We calculated the surface energy, minimum direct gap and ionisation energy of 8 films that contain oxygen with revPBE, using SIESTA. The results are listed below.

| crystal | crystal structure | film | surface energy (J/m²) | minimum direct gap (eV) | ionisation energy (eV) |
|---|---|---|---|---|---|
| HfO2(001) | rutile | 8.1 Å | 1.856 | 3.3 | 4.933 |
| HfGeO4(10-10) | P6_3mc | 5.2 Å | 1.057 | 1.2 | 5.434 |
| In2O3(0001) | R-3c | 4.9 Å | 1.009 | 1.3 | 5.617 |
| TiO2(001) | rutile | 5.9 Å | 0.724 | 2.7 | 6.684 |
| Nb2O5(100) | C2/m | 6.5 Å | 0.578 | 2.7 | 5.520 |
| Ta2O5(010) | Pmmn | 19.7 Å | 0.565 | 1.9 | 5.224 |
| YTaO4(100) | I-4m2 | 4.0 Å | 0.500 | 4.7 | 6.648 |
| NaBiO2(001) | C2/c | 4.8 Å | 0.231 | 2.3 | 4.450 |

No clear trend links the surface energy to the minimum direct gap across these crystals. The surface energy ranges from 0.231 J/m² for NaBiO2(001) to 1.856 J/m² for HfO2(001).